**Calculated values of maximum shift of a host atom and outward shift of the neighbours for point defects in crystals that contain indium**

Using MACE-MPA-0 in MACE, we calculate the maximum shift of a host atom and outward shift of the neighbours for each of 10 point defects in crystals that contain indium. The table shows the values.

\begin{tabular}{lrrrr}
\hline
crystal & crystal structure & defect & max. shift of a host atom (Å) & mean outward shift of neighbours (Å) \\
\hline
Al2GaIn3N6 & Cm & In vacancy (site 1 of 3), cell of 35 atoms & 0.23 & 0.0 \\
AlGa2InO6 & Cm & O vacancy (next to 2 Al and 1 Ga), cell of 29 atoms & 0.34 & 0.2 \\
MgAlInO4 & R3m & Mg-on-Al antisite, cell of 28 atoms & 0.14 & 0.1 \\
AlGa6InN8 & Cm & Al-on-Ga antisite (site 1 of 6), cell of 32 atoms & 0.06 & 0.0 \\
GaInP2 & R3m & P vacancy (next to 1 Ga and 3 In), +1.5\% biaxial strain in the (0001) plane, cell of 27 atoms & 0.48 & -0.4 \\
ScAlInN3 & P3m1 & N vacancy (next to 3 Al and 3 Sc), cell of 23 atoms & 0.10 & 0.1 \\
AlInBAs3 & Imm2 & Al-on-In antisite, cell of 30 atoms & 0.17 & -0.2 \\
InNi3Bi & P-6m2 & In vacancy, cell of 29 atoms & 0.21 & 0.1 \\
ScGa2InSe6 & P-3m1 & Ga-on-Sc antisite, cell of 40 atoms & 1.42 & 0.1 \\
La3Sc2InN6 & P3m1 & N vacancy (site 1 of 6), cell of 35 atoms & 0.26 & 0.2 \\
\hline
\end{tabular}

The maximum shift of a host atom ranges from 0.06 Å for the Al-on-Ga antisite in AlGa6InN8 to 1.42 Å for the Ga-on-Sc antisite in ScGa2InSe6. In this table, maximum shift of a host atom and outward shift of the neighbours show no clear relation. Averaged over the 6 crystals that contain aluminium, the maximum shift of a host atom is 0.17 Å, against 0.59 Å for the remaining crystals.